Calculated outward shift of the neighbours, maximum gap near the Fermi level and maximum shift of a host atom of point defects in crystals that contain gallium

Here I collect 9 point defects in crystals that contain gallium together with their outward shift of the neighbours, maximum gap near the Fermi level and maximum shift of a host atom. All values come from my own PBEsol calculations in VASP.

| crystal | crystal structure | defect | mean outward shift of neighbours (Å) | max. gap near the Fermi level (eV) | max. shift of a host atom (Å) |
|---|---|---|---|---|---|
| GaN | R-3m | N vacancy, cell of 27 atoms | -0.247 | 0.642 | 0.247 |
| Ga3AsP2 | Cm | Ga-on-As antisite (site 2 of 2), cell of 36 atoms | 0.001 | 0.465 | 0.102 |
| AlGaIn2N4 | I-4 | In-on-Ga antisite, cell of 32 atoms | 0.159 | 0.909 | 0.162 |
| Ga2InN3 | P3m1 | In-on-Ga antisite (site 4 of 4), cell of 36 atoms | 0.160 | 0.431 | 0.171 |
| MgAlGaO4 | Imma | Al-on-Ga antisite, cell of 28 atoms | -0.060 | 4.106 | 0.069 |
| AlGa2Sb3 | Imm2 | Ga-on-Al antisite, cell of 30 atoms | -0.016 | 0.341 | 0.016 |
| AlGaCu2O4 | P-3m1 | Al-on-Cu antisite, −1.2% biaxial strain in the (0001) plane, cell of 32 atoms | 0.020 | 0.730 | 0.025 |
| AlGaInP3 | P3m1 | In-on-Al antisite, cell of 24 atoms | 0.123 | 1.052 | 0.158 |
| Ga2HgSe4 | I-4 | Ga vacancy (site 1 of 2), cell of 34 atoms | -0.319 | 0.462 | 0.895 |

Here maximum gap near the Fermi level and maximum shift of a host atom do not follow each other in any obvious way. For the Ga-on-As antisite in Ga3AsP2 and the Ga vacancy in Ga2HgSe4 the maximum gap near the Fermi level is nearly the same, 0.465 eV and 0.462 eV, whereas the maximum shift of a host atom is clearly different, 0.102 Å and 0.895 Å.